The rows hold 19 films that contain indium. Their band gap and mean nearest-neighbour distance are calculated values, obtained with r2SCAN in the unnamed code.

```
crystal            crystal structure                    film  band gap (eV)  mean nearest-neighbour distance (Å)
Zn2InTe3(001)                      –  9 Å, Zn at the surface          0.000                               2.8166
Mg3ZnIn2(010)                  P-62m                  19.9 Å          0.000                               2.9626
InBiS2(100)                   P2_1/m                  12.5 Å          0.000                               2.5967
InTlS2(100)                   I4/mcm                  15.5 Å          1.387                               2.6954
La4InTe3(100)                 I4/mmm                   6.4 Å          0.000                               3.2202
GaIn4As5(100)                   Imm2                   8.6 Å          1.237                               2.5545
InGaZnO4(11-20)                  R3m                   6.6 Å          2.115                               1.9316
Al2GaInSbAs3(010)                 Cm                   8.3 Å          1.349                               2.4869
ScInCdO4(11-20)                  R3m                   7.0 Å          2.045                               2.0733
ScInCu2O4(11-20)               P-3m1                   8.1 Å          0.744                               1.8834
InBiSbAs(11-20)                  R3m                   4.1 Å          0.233                               2.7434
In6PN5(10-10)                   P31m                   5.5 Å          0.902                               2.1208
Al3InN4(11-20)                  P3m1                   8.0 Å          1.724                               1.8739
MgGaInO4(11-20)                  R3m                   5.0 Å          2.101                               1.9387
AlInBiAs(11-20)                  R3m                  11.2 Å          0.710                               2.5656
In2O3(0001)                     R-3c                   4.8 Å          1.662                               2.0261
InP(001)                   rock salt                  16.4 Å          0.000                               2.7073
Al2In2S5O(100)                    C2                   4.5 Å          1.089                               2.2558
ZnInAsSe(11-20)                  R3m                  16.7 Å          1.212                               2.4828
```

The mean nearest-neighbour distance ranges from 1.8739 Å for Al3InN4(11-20) to 3.2202 Å for La4InTe3(100). Band gap and mean nearest-neighbour distance run in opposite directions, as a rule. A larger band gap mostly comes with a smaller mean nearest-neighbour distance. One exception is InTlS2(100). Its band gap is larger than that of ScInCu2O4(11-20), 1.387 eV against 0.744 eV. Yet its mean nearest-neighbour distance is larger, 2.6954 Å against 1.8834 Å.